Calculated band gap, ionisation energy, electron affinity and surface energy of films that contain oxygen

We report the band gap, ionisation energy, electron affinity and surface energy of 13 films that contain oxygen, calculated at the LDA level with Quantum ESPRESSO 7.5.

| crystal | crystal structure | film | band gap (eV) | ionisation energy (eV) | electron affinity (eV) | surface energy (J/m²) |
|---|---|---|---|---|---|---|
| RbLiO(11-20) | P6_3/mmc | 3.4 Å | 0.960 | 2.11 | 1.15 | 0.4 |
| HfO2(010) | P2_1/c | 5.1 Å | 1.928 | 4.08 | 2.15 | 3.0 |
| Cu2O(111) | Pn-3m | 9.7 Å | 0.627 | 5.12 | 4.50 | 1.1 |
| GaInO3(0001) | R-3 | 4.7 Å | 1.401 | 5.62 | 4.22 | 1.5 |
| ScZnAlO4(11-20) | R3m | 8.0 Å | 3.140 | 6.13 | 2.99 | 1.4 |
| TaAlO4(100) | I-4m2 | 5.7 Å | 1.852 | 6.35 | 4.50 | 1.4 |
| SrTiO3(100) | I4/mcm | 10.9 Å | 2.576 | 6.64 | 4.06 | 1.3 |
| CdSnO3(0001) | R-3 | 14.8 Å | 1.535 | 6.69 | 5.15 | 0.7 |
| NaNbO3(11-20) | R3c | 10.8 Å | 2.605 | 6.86 | 4.26 | 1.2 |
| TaNO(001) | P2_1/c | 10.1 Å | 1.722 | 7.20 | 5.48 | 2.2 |
| ZrTiO4(100) | P2_1 | 4.8 Å | 2.789 | 7.60 | 4.81 | 1.5 |
| MgV2O6(110) | C2/m | 6.4 Å | 2.643 | 7.75 | 5.11 | 0.7 |
| GeO2(0001) | P3_221 | 5.6 Å | 2.115 | 8.26 | 6.15 | 2.0 |

In broad terms, the electron affinity tends to be larger where the ionisation energy is higher. SrTiO3(100) and Cu2O(111) run counter to this tendency. The ionisation energy of SrTiO3(100) (6.64 eV) exceeds that of Cu2O(111) (5.12 eV), whereas the electron affinity of SrTiO3(100) (4.06 eV) is smaller than that of Cu2O(111) (4.50 eV). Across the table, the electron affinity spans from 1.15 eV in RbLiO(11-20) up to 6.15 eV in GeO2(0001).